Mean nearest-neighbour distance and formation energy of crystals that contain indium, a worked exercise

We begin with a table of 19 crystals that contain indium, giving the mean nearest-neighbour distance and formation energy of each as calculated with PBEsol in the program VASP 6.6.1.

```
crystal               mean nearest-neighbour distance (Å)  formation energy (eV/atom)
MgIn2SnN4 (Pm)                                       2.08                      -0.222
Sc6Al3GaIn2N12 (P-1)                                 2.15                      -1.280
In2O3 (P-4m2)                                        2.20                      -1.329
In4Br3N3 (Cm)                                        2.26                      -0.096
Al3InAs4 (Cc)                                        2.47                      -0.366
In5Ni6Pd (Imm2)                                      2.56                      -0.169
Al3GaIn2Sb3As3 (Cm)                                  2.56                      -0.164
In12Bi2SbAs3P6 (P1)                                  2.60                      -0.099
AlIn4Sb2As3 (Cm)                                     2.61                      -0.160
In6Se7 (P2_1/m)                                      2.72                      -0.475
In4BiSb2P (Pmm2)                                     2.75                      -0.034
Al2In5Sb7 (R3m)                                      2.76                      -0.072
In5Ag4Au3 (Cm)                                       2.78                      -0.087
InAu3 (Pmmn)                                         2.90                      -0.139
RbIn6Ag4 (P-6m2)                                     2.94                      -0.093
Sr4AlIn3Sn4 (P3m1)                                   3.02                      -0.529
GaIn2 (Cmcm)                                         3.06                       0.035
Ga3In5 (C2/m)                                        3.12                       0.050
InSn3 (I4/mmm)                                       3.28                      -0.010
```

The formation energy and the mean nearest-neighbour distance broadly rise together: the crystals with a higher formation energy are, for the most part, those with a larger mean nearest-neighbour distance. This does not hold for every pair. Although the formation energy of In4Br3N3 (-0.096 eV/atom) is higher than that of Sr4AlIn3Sn4 (-0.529 eV/atom), the mean nearest-neighbour distance of In4Br3N3 is smaller: 2.26 Å against 3.02 Å. The largest mean nearest-neighbour distance in the table belongs to InSn3, at 3.28 Å, and the smallest to MgIn2SnN4, at 2.08 Å.